# Ionisation energy, minimum direct gap and electron affinity for films with (001) faces

The table below gives calculated ionisation energy, minimum direct gap and electron affinity for 11 films with (001) faces, obtained with PBE as implemented in CP2K. All structures were relaxed with PBEsol in an earlier step, and were not relaxed again for these calculations.

| crystal | crystal structure | film | ionisation energy (eV) | minimum direct gap (eV) | electron affinity (eV) |
|---|---|---|---|---|---|
| HfTiO4(001) | P2/c | 5.0 Å | 5.986 | 2.9 | 3.1 |
| PbI2(001) | rutile | 11.8 Å | 5.867 | 2.0 | 4.0 |
| Zn2Te3O8(001) | C2/c | 5.8 Å | 5.784 | 3.3 | 2.5 |
| InSb(001) | Pa-3 | 7.9 Å | 4.401 | 0.7 | 3.9 |
| RbLiF2(001) | C2/c | 11.6 Å | 6.003 | 5.2 | 0.8 |
| TiO2(001) | I4_1/amd | 14.3 Å | 6.210 | 1.8 | 4.8 |
| NbNO(001) | P2_1/c | 10.2 Å | 6.804 | 1.6 | 5.2 |
| Ca2VN3(001) | C2/c | 5.7 Å | 4.308 | 1.6 | 2.7 |
| ZrHfO4(001) | P2_1 | 5.2 Å | 3.880 | 2.4 | 1.5 |
| YGaO3(001) | C2/m | 12.0 Å | 6.565 | 1.9 | 4.7 |
| LiAlO2(001) | P4_12_12 | 9.4 Å | 6.400 | 3.8 | 2.6 |

At 5.2 eV, the electron affinity of NbNO(001) is the largest in the table, whereas that of RbLiF2(001), at 0.8 eV, is the smallest. As a rule, though not without exception, a larger minimum direct gap is accompanied by a smaller electron affinity in this set. One counter-example is PbI2(001), whose minimum direct gap of 2.0 eV is larger than the 1.6 eV of Ca2VN3(001). Even so, its electron affinity is larger, at 4.0 eV compared with 2.7 eV.